For 9 crystals of space group P-42m that contain sulfur, the table gives the density, lattice parameter a and formation energy as MACE-MPA-0 calculations in MACE yield them. The mean atomic mass in the table follows from the formula and not from the calculations.

| crystal | mean atomic mass (u) | density (g/cm³) | a (Å) | formation energy (eV/atom) |
|---|---|---|---|---|
| Au8SO3 | 138 | 11.76 | 4.88 | -0.03 |
| CaCdHg6S8 | 101 | 6.07 | 6.04 | -0.41 |
| MgCd3Se2S2 | 73 | 4.42 | 6.04 | -0.81 |
| Zn2CdHgS4 | 72 | 5.11 | 5.65 | -0.59 |
| CaCdSn6S8 | 70 | 3.58 | 6.42 | -0.45 |
| Cu3AsSe2S2 | 61 | 4.96 | 5.47 | -0.17 |
| Zr2HfTiS8 | 55 | 4.53 | 6.26 | -1.24 |
| Cu8SO3 | 49 | 5.60 | 4.32 | -0.39 |
| Li8SO3 | 11 | 1.27 | 4.68 | -1.48 |

The table shows a tendency for the formation energy to increase along with the density. CaCdHg6S8 and Cu3AsSe2S2 run against this trend: CaCdHg6S8 has the higher density (6.07 g/cm³ against 4.96 g/cm³), yet its formation energy is lower, -0.41 eV/atom against -0.17 eV/atom. The comparison of Zr2HfTiS8 with CaCdSn6S8 gives a further counterexample. Here Zr2HfTiS8 has the higher density (4.53 g/cm³ against 3.58 g/cm³), and its formation energy nonetheless is lower (-1.24 eV/atom against -0.45 eV/atom). Of all entries, Au8SO3 shows the highest formation energy (-0.03 eV/atom), while Li8SO3 shows the lowest (-1.48 eV/atom).